# Crystals of space group R3m: maximum zone-centre phonon frequency without LO shift, formation energy and volume per atom

For 12 crystals of space group R3m, PBEsol calculations in VASP yield the maximum zone-centre phonon frequency without LO shift, formation energy and volume per atom shown in the table.

\begin{tabular}{lrrr}
\hline
crystal & max. phonon at Γ, no LO shift (cm⁻¹) & formation energy (eV/atom) & volume per atom (Å³) \\
\hline
Cd5Te2SeS2 & 279 & -0.47 & 29.06 \\
Sc2AlGaN4 & 704 & -1.38 & 10.04 \\
Al2Ga3SbAs4 & 371 & -0.27 & 23.94 \\
InBN2 & 1152 & 0.03 & 10.41 \\
GaIn4Sb3As2 & 208 & -0.11 & 30.86 \\
CuBiPI & 271 & -0.10 & 25.01 \\
SiGe & 462 & 0.02 & 21.22 \\
TiVMoC2 & 690 & -0.54 & 10.91 \\
Mg2TeS & 344 & -1.06 & 27.53 \\
In5Sb3AsP & 290 & -0.08 & 31.43 \\
AlGa3InSb5 & 316 & -0.09 & 29.93 \\
InAgSO & 327 & -0.61 & 16.03 \\
\hline
\end{tabular}

The maximum zone-centre phonon frequency without LO shift ranges from 208 cm⁻¹ for GaIn4Sb3As2 up to 1152 cm⁻¹ for InBN2. A higher maximum zone-centre phonon frequency without LO shift usually goes with a smaller volume per atom in this set. Compare AlGa3InSb5 and CuBiPI. The maximum zone-centre phonon frequency without LO shift of AlGa3InSb5 is higher, 316 cm⁻¹ against 271 cm⁻¹, yet its volume per atom of 29.93 Å³ is larger than the 25.01 Å³ of CuBiPI. The tendency also fails for Al2Ga3SbAs4 relative to InAgSO. The maximum zone-centre phonon frequency without LO shift of Al2Ga3SbAs4 is higher, at 371 cm⁻¹ against 327 cm⁻¹, but its volume per atom is larger, at 23.94 Å³ against 16.03 Å³.